With MACE-MPA-0+D3(BJ) in MACE, the formation energy and mean nearest-neighbour distance were calculated for 11 crystals that contain chlorine, and the table collects the results. The column of mean atomic mass is derived from the formula rather than calculated. Some of these crystals exist only on paper, and calculations of this kind cannot show whether all of them can be made.

| crystal | structure | mean atomic mass (u) | formation energy (eV/atom) | mean nearest-neighbour distance (Å) |
|---|---|---|---|---|
| K5SeCl3 | P-62m | 42.3 | -1.560 | 2.99 |
| LiH2ClO | Cmcm | 12.1 | -1.565 | 1.44 |
| TiZnCl2O2 | Pmm2 | 36.0 | -2.124 | 2.10 |
| Ba2C2S2IN2Cl | Pm | 55.3 | -1.169 | 2.04 |
| ZrCl4 | P2/c | 46.6 | -2.009 | 2.40 |
| ZrHfBr4Cl4 | P2 | 73.1 | -1.887 | 2.47 |
| CuSbPCl | P3m1 | 62.9 | -0.222 | 2.51 |
| CsTlICl | P4mm | 124.9 | -1.513 | 3.22 |
| La2I3Cl3 | Amm2 | 95.6 | -2.267 | 3.02 |
| HfCl4 | P2/c | 64.1 | -2.070 | 2.38 |
| CdCl2 | P-4m2 | 61.1 | -1.202 | 2.50 |

Of the crystals listed, CsTlICl has the largest mean nearest-neighbour distance, at 3.22 Å, and LiH2ClO the smallest mean nearest-neighbour distance, at 1.44 Å. As a tendency, crystals whose mean nearest-neighbour distance is larger also have a higher mean atomic mass.

A counterexample is K5SeCl3, whose mean nearest-neighbour distance of 2.99 Å is larger than the 2.38 Å of HfCl4, while its mean atomic mass, 42.3 u, is lower than the 64.1 u found for HfCl4. K5SeCl3 and La2I3Cl3 have nearly the same mean nearest-neighbour distance, 2.99 Å and 3.02 Å, but clearly different values of mean atomic mass, 42.3 u and 95.6 u.